### A table of mean nearest-neighbour distance and elastic constant C33 for crystals of three elements

Take 15 crystals of three elements. Their mean nearest-neighbour distance and elastic constant C33 were worked out with PET-OMat-S+D3(BJ) in UPET 0.3.1, and that is what the table shows. Unlike the other columns, the mean atomic mass follows from the formula alone.

| crystal | mean nearest-neighbour distance (Å) | C33 (GPa) | mean atomic mass (u) |
|---|---|---|---|
| Ge5SnN8 (R-3m) | 1.948 | 452.86 | 42 |
| SiSnC2 (P6_3mc) | 1.950 | 401.50 | 43 |
| HfSiC2 (P3m1) | 1.980 | 347.01 | 58 |
| Ga3In2N5 (R3m) | 1.987 | 324.02 | 51 |
| Li5PH2 (P4/mmm) | 2.017 | 24.21 | 8 |
| AgBS2 (I-42d) | 2.084 | 110.42 | 46 |
| GaAlP2 (R3m) | 2.358 | 169.59 | 40 |
| SnPbCl6 (R3) | 2.522 | 16.67 | 67 |
| GaInSe2 (P6_3mc) | 2.576 | 42.08 | 86 |
| Na3SbS3 (R3c) | 2.618 | 31.46 | 41 |
| ZrSeS (P-3m1) | 2.622 | 50.96 | 67 |
| HgPbSe2 (P3m1) | 2.724 | 30.41 | 141 |
| Bi3TeSe2 (P-3m1) | 2.971 | 45.19 | 152 |
| Ca2SbI (P3m1) | 3.074 | 54.92 | 82 |
| Cs5Sr2Bi3 (I4/mmm) | 3.767 | 23.24 | 147 |

On the whole, the higher the elastic constant C33, the smaller the mean nearest-neighbour distance, as a rule rather than without fail. Compare Ca2SbI with Li5PH2. The elastic constant C33 is higher for Ca2SbI (54.92 GPa against 24.21 GPa), but the mean nearest-neighbour distance of Ca2SbI is larger (3.074 Å against 2.017 Å).

Comparing Bi3TeSe2 with SnPbCl6 gives another case that breaks the pattern, since Bi3TeSe2 has the higher elastic constant C33, 45.19 GPa compared with 16.67 GPa, and yet its mean nearest-neighbour distance of 2.971 Å is larger than the 2.522 Å of SnPbCl6. If you split the table, the 3 crystals that contain tin come to a mean elastic constant C33 of 290.34 GPa, and the rest to 104.46 GPa.